The band gap, effective hole mass, effective electron mass and formation energy shown below were not measured but calculated, with r2SCAN in VASP, for 9 crystals that contain scandium.

| crystal | band gap (eV) | hole mass (mₑ) | electron mass (mₑ) | formation energy (eV/atom) |
|---|---|---|---|---|
| ScAl2In3N6 (C2) | 2.17 | 0.60 | 0.2 | -0.6877 |
| ScGa5N6 (R3) | 2.59 | 0.57 | 0.2 | -0.8522 |
| ScCdPS (R3m) | 2.29 | 1.79 | 0.3 | -1.0264 |
| YSc2AlN4 (R3m) | 0.59 | 0.42 | 0.3 | -1.8514 |
| Sc4InBN6 (P3m1) | 1.10 | 0.64 | 0.3 | -1.2247 |
| Sc2Cd3SnO8 (Cm) | 1.49 | 3.53 | 0.3 | -2.2029 |
| Sc3AlGa2N6 (Cm) | 2.62 | 0.65 | 0.3 | -1.4048 |
| ScSbO3 (R-3) | 3.02 | 2.19 | 0.8 | -2.5204 |
| Sc2TaNbO8 (P1) | 3.49 | 2.54 | 3.4 | -3.4231 |

The effective electron mass and the formation energy generally move in opposite directions here: where the effective electron mass is larger, the formation energy is usually lower. Among the crystals listed, 3 contain oxygen. Their formation energy averages -2.7155 eV/atom, compared with -1.1745 eV/atom for the others.